# Crystals that contain silicon and their density, Debye temperature and shear modulus

We calculated the density, Debye temperature and shear modulus of 10 crystals that contain silicon. The method was MACE-MPA-0. The calculations ran in MACE. The mean atomic mass is not a result of the calculations. It follows from the formula.

\begin{tabular}{lrrrrr}
\hline
crystal & structure & mean atomic mass (u) & density (g/cm³) & elastic Debye temperature (K) & shear modulus (GPa) \\
\hline
ZrHfNb2Si8 & Imm2 & 57 & 5.98 & 528.02 & 95.9 \\
YMn6SiGe2Sn3 & P-6m2 & 73 & 7.48 & 402.72 & 71.8 \\
RuSi & P2\_13 & 65 & 8.15 & 527.46 & 115.6 \\
WSiGe & Cm & 95 & 10.94 & 517.06 & 159.6 \\
Ti4CoNi3Si4 & Pm & 45 & 5.64 & 542.78 & 84.3 \\
Cs2NaLiSiO4 & P1 & 43 & 3.94 & 231.96 & 13.1 \\
Si3Sn & R-3m & 51 & 3.54 & 340.64 & 30.6 \\
Li4SiO4 & Cmcm & 13 & 2.33 & 750.39 & 53.9 \\
Zn2SiGeP4 & Pc & 44 & 3.66 & 402.77 & 39.9 \\
Si3Sn & P3m1 & 51 & 3.52 & 347.80 & 32.0 \\
\hline
\end{tabular}

The Debye temperature and the shear modulus tend to rise together. There may be exceptions. Not every pair follows the trend. For Li4SiO4, the Debye temperature is 750.39 K and the shear modulus is 53.9 GPa. For WSiGe, they are 517.06 K and 159.6 GPa. So Li4SiO4 has the higher Debye temperature but the lower shear modulus.

Ti4CoNi3Si4 and RuSi are another exception. Ti4CoNi3Si4 has the higher Debye temperature, with 542.78 K against 527.46 K. Yet its shear modulus of 84.3 GPa is lower than that of RuSi, which is 115.6 GPa. The mean Debye temperature is 363.72 K for the 3 crystals that contain tin. It is 500.06 K for the others. Li4SiO4 has the highest Debye temperature, with 750.39 K. Cs2NaLiSiO4 has the lowest, with 231.96 K.